## Calculated substitution energy and density of states near the Fermi level of arsenic-doped crystals that contain tin

We calculated the substitution energy and density of states near the Fermi level of 15 arsenic-doped crystals that contain tin with PBEsol, using VASP 6.6.1, and collected the results in the table below.

\begin{tabular}{lrrrr}
\hline
crystal & crystal structure & defect & substitution energy (eV) & DOS within 0.4 eV of the Fermi level (states/eV per atom) \\
\hline
Si3Ge4Sn & P3m1 & As-doped, cell of 32 atoms & 0.5 & 0.1 \\
In4Sn3Pb & I-42m & As-doped, cell of 32 atoms & -0.3 & 0.5 \\
Ni3Sn & P6\_3/mmc & As-doped, cell of 24 atoms & 0.4 & 0.8 \\
Ge3Sn2 & Cm & As-doped, cell of 30 atoms & 0.3 & 0.1 \\
SiGe3Sn2 & P3m1 & As-doped, cell of 24 atoms & 0.2 & 0.2 \\
Fe3Sn & Fm-3m & As-doped, cell of 32 atoms & -0.7 & 0.9 \\
SiSn & Ama2 & As-doped, cell of 32 atoms & -0.4 & 0.4 \\
Si7Sn & P3m1 & As-doped, cell of 32 atoms & -0.2 & 0.1 \\
Ag5HgSn2 & Pm & As-doped, cell of 32 atoms & 0.5 & 0.3 \\
GeSn & P3m1 & As-doped, cell of 24 atoms & 0.2 & 0.2 \\
AuSn & Cmcm & As-doped, −1.5\% biaxial strain in the (11-20) plane, cell of 32 atoms & 0.7 & 0.4 \\
SnTe2 & Pa-3 & As-doped, cell of 24 atoms & 0.0 & 0.3 \\
AuSn4 & C2/c & As-doped, cell of 30 atoms & 0.3 & 0.4 \\
Si4Ge3Sn & P3m1 & As-doped, cell of 32 atoms & 0.0 & 0.2 \\
Sn & P6\_3/mmc & As-doped, cell of 36 atoms & 0.5 & 0.2 \\
\hline
\end{tabular}

The density of states near the Fermi level does not follow the substitution energy in any obvious way here. The highest substitution energy in the table belongs to As-doped AuSn (0.7 eV), and the lowest to As-doped Fe3Sn (-0.7 eV). The energies below are for neutral defects, with the pure elements as the reference for atoms added or removed.